I computed the maximum atomic spin moment and maximum gap near the Fermi level of 6 point defects in crystals that contain magnesium at the optB86b-vdW level with VASP, and the table below summarizes the values. Before these calculations, I relaxed all structures with r2SCAN.

<table>
<tr><th>crystal</th><th>crystal structure</th><th>defect</th><th>max. spin moment of an atom (μB)</th><th>max. gap near the Fermi level (eV)</th></tr>
<tr><td>MgCN2</td><td>P6_3/mmc</td><td>Au-doped, cell of 72 atoms</td><td>0.38</td><td>1.95</td></tr>
<tr><td>MgS</td><td>P3m1</td><td>Mg vacancy (site 6 of 8), cell of 63 atoms</td><td>0.35</td><td>2.65</td></tr>
<tr><td>MgGeP2</td><td>I-42d</td><td>Bi-doped, cell of 40 atoms</td><td>0.20</td><td>0.56</td></tr>
<tr><td>Mg2SiO4</td><td>P-3m1</td><td>Ga-doped, cell of 42 atoms</td><td>0.15</td><td>4.65</td></tr>
<tr><td>Mg2HfGeO6</td><td>R3</td><td>Al-doped, cell of 40 atoms</td><td>0.12</td><td>4.13</td></tr>
<tr><td>La2MgGeO6</td><td>R-3</td><td>In-doped, cell of 40 atoms</td><td>0.06</td><td>4.30</td></tr>
</table>

The maximum atomic spin moment and the maximum gap near the Fermi level mostly move in opposite directions in this table: a larger maximum atomic spin moment usually goes with a smaller maximum gap near the Fermi level. The tendency does not hold for Au-doped MgCN2 and Bi-doped MgGeP2. The maximum atomic spin moment of Au-doped MgCN2 is larger (0.38 μB, against 0.20 μB for Bi-doped MgGeP2). Its maximum gap near the Fermi level is larger (1.95 eV, against 0.56 eV). Of the crystals in the table, 3 contain oxygen. Their mean maximum gap near the Fermi level is 4.36 eV, while that of the others is 1.72 eV. In this set, the maximum gap near the Fermi level is largest for Ga-doped Mg2SiO4 and smallest for Bi-doped MgGeP2.